# Films with (11-20) faces: mean nearest-neighbour distance and surface energy

Calculations with PET-OMAD-S in UPET gave the mean nearest-neighbour distance and surface energy of 13 films with (11-20) faces shown in the table.

| crystal | crystal structure | film | mean nearest-neighbour distance (Å) | surface energy (J/m²) |
|---|---|---|---|---|
| InAlN2(11-20) | P3m1 | 8.2 Å | 1.9188 | 1.5 |
| MgZn3O4(11-20) | R-3m | 7.6 Å | 2.0367 | 1.8 |
| AlB2AsP2(11-20) | P3m1 | 5.2 Å | 2.0112 | 1.1 |
| AlB2(11-20) | P6/mmm | 12.0 Å | 1.9244 | 2.1 |
| TaWN2(11-20) | P3m1 | 6.1 Å | 1.9789 | 1.4 |
| ZrTiN2(11-20) | R-3m | 7.8 Å | 2.0617 | 2.8 |
| InBi(11-20) | NiAs type | 6.5 Å | 2.9552 | 0.4 |
| Ti2NCl(11-20) | P-6m2 | 7.5 Å | 2.1390 | 1.2 |
| Al4SbP3(11-20) | R3m | 9.9 Å | 2.3815 | 0.8 |
| Li5In4(11-20) | P-3m1 | 9.4 Å | 2.8462 | 0.6 |
| MgS2(11-20) | R-3m | 7.9 Å | 2.2303 | 0.6 |
| AlGa4P5(11-20) | R3m | 7.7 Å | 2.3278 | 0.9 |
| Ga3In2As4P(11-20) | R3m | 8.2 Å | 2.4487 | 0.6 |

The largest mean nearest-neighbour distance in the table is that of InBi(11-20) (2.9552 Å), the smallest that of InAlN2(11-20) (1.9188 Å). The data show a general tendency for mean nearest-neighbour distance to fall as surface energy rises. ZrTiN2(11-20) departs from the tendency relative to InAlN2(11-20): surface energy 2.8 J/m² against 1.5 J/m², mean nearest-neighbour distance 2.0617 Å against 1.9188 Å. Its mean nearest-neighbour distance is thus larger although its surface energy is higher.